Calculated values of density of states near the Fermi level and work function for 16 films with (100) faces follow. Method: r2SCAN. Program: VASP. Before these calculations, each structure was relaxed with PBE.

```
crystal	crystal structure	film	DOS within 0.2 eV of the Fermi level (states/eV per atom)	work function (eV)
Zr4TiC5(100)	C2/m	4.7 Å	0.925	3.768
Ni3Mo(100)	Pmmn	8.5 Å	0.877	5.050
AlCoCu(100)	I4mm	7.2 Å	0.864	4.294
IrMo(100)	Pmma	11.1 Å	0.823	4.809
W3Mo2(100)	C2/m	13.0 Å	0.707	4.381
PdIrGe(100)	P4/nmm	5.8 Å	0.697	4.927
LaIrGe3(100)	I4mm	4.5 Å	0.619	4.316
Al3In(100)	I4/mmm	4.2 Å	0.565	4.441
CaPd2Ge2(100)	I4/mmm	8.7 Å	0.527	4.100
CoPtSiGe(100)	P2_1	14.4 Å	0.522	4.767
HfSiTe(100)	P4/nmm	9.1 Å	0.515	4.268
Mo3B2(100)	P4/mbm	12.1 Å	0.510	4.469
SnBi(100)	I-4m2	18.6 Å	0.469	4.031
Al5Ni(100)	C2/m	13.3 Å	0.432	4.154
TaNiSi2(100)	Pmn2_1	8.2 Å	0.392	4.433
OsB2(100)	Pmmn	4.3 Å	0.380	5.078
```

In this table, the work function does not follow the density of states near the Fermi level in any clear way. The density of states near the Fermi level is highest for Zr4TiC5(100) and lowest for OsB2(100), at 0.925 states/eV per atom and 0.380 states/eV per atom.